# Table of Poisson's ratio, density, formation energy and Young's modulus for crystals of space group Amm2

We calculated the Poisson's ratio, density, formation energy and Young's modulus of 19 crystals of space group Amm2 with PBEsol in the unnamed code, and the table summarizes the results.

```
crystal,Poisson's ratio,density (g/cm³),formation energy (eV/atom),Young's modulus (GPa)
VW2CN2,0.23,13.20,-0.548,617
ZrHf3CN3,0.23,12.05,-1.704,437
W2SiGe3,0.19,11.70,-0.117,378
Pd5PtSi3,0.37,10.71,-0.768,167
V2CrRh5,0.28,10.60,-0.311,339
Ti2Pd3WGe3,0.31,9.97,-0.496,208
TiTaNbN3,0.23,9.79,-1.402,518
YBi3Se2O4,0.31,8.70,-1.550,97
ZrNb3CN3,0.26,8.00,-1.216,435
ScNbPb2O6,0.30,7.85,-2.350,127
GaIn3BiAs3,0.32,6.05,-0.073,55
GaIn3SbAs3,0.29,5.57,-0.131,66
Al2In2BiAs3,0.29,5.42,-0.165,68
MgZnCd2Te4,0.34,5.30,-0.485,40
In4AsP3,0.29,5.00,-0.200,80
Al2In2BiP3,0.30,4.79,-0.176,76
GaIn3P4,0.28,4.65,-0.236,91
Ti2Al5Ag,0.27,4.49,-0.308,159
Sr2NbBiO6,0.38,4.16,-2.424,29
```

The density and the Young's modulus tend to go together in this table: a higher density usually comes with a higher Young's modulus. Compare GaIn3BiAs3 with Ti2Al5Ag. Although GaIn3BiAs3 has the higher density (6.05 g/cm³ versus 4.49 g/cm³), its Young's modulus of 55 GPa is lower than the 159 GPa of Ti2Al5Ag.